Minimum direct gap, effective electron mass and effective hole mass for a set of crystals that contain phosphorus

For 8 crystals that contain phosphorus, we calculated the minimum direct gap, effective electron mass and effective hole mass with LAK, using VASP 6.6.1. The results are collected in the table below. The crystal structures were relaxed beforehand with PBEsol, a different method from the one used for these values. The column with the mean atomic mass needs no calculation, since the formula fixes it.

| crystal | structure | mean atomic mass (u) | minimum direct gap (eV) | electron mass (mₑ) | hole mass (mₑ) |
|---|---|---|---|---|---|
| NaAg2PS4 | I-42m | 49.7 | 2.740 | 0.3 | 0.752 |
| Ca3BiPO8 | R3m | 37.6 | 2.153 | 0.3 | 3.328 |
| Al6SbAs2P3 | C2 | 43.9 | 1.855 | 0.3 | 0.326 |
| GaIn2P3 | Cm | 65.4 | 1.783 | 0.1 | 0.250 |
| AlIn2AsP2 | P3m1 | 65.6 | 1.621 | 0.1 | 0.256 |
| In7AsP6 | R3m | 76.0 | 1.301 | 0.1 | 0.269 |
| In4As3P | R3m | 89.4 | 0.784 | 0.1 | 0.131 |
| Al4Ga2P5N | P3m1 | 34.7 | 0.491 | 0.2 | 0.405 |

At the top of the range in effective hole mass sits Ca3BiPO8 with 3.328 mₑ, and at the bottom In4As3P with 0.131 mₑ. In most cases, the crystal with the larger effective electron mass also has the larger effective hole mass. An example that does not fit is Al6SbAs2P3, whose effective electron mass (0.3 mₑ) is larger than that of Al4Ga2P5N (0.2 mₑ), although its effective hole mass (0.326 mₑ) is smaller than that of Al4Ga2P5N (0.405 mₑ). If we take only the 4 crystals that contain indium, the mean effective hole mass is 0.227 mₑ, compared with 1.203 mₑ for the remaining ones.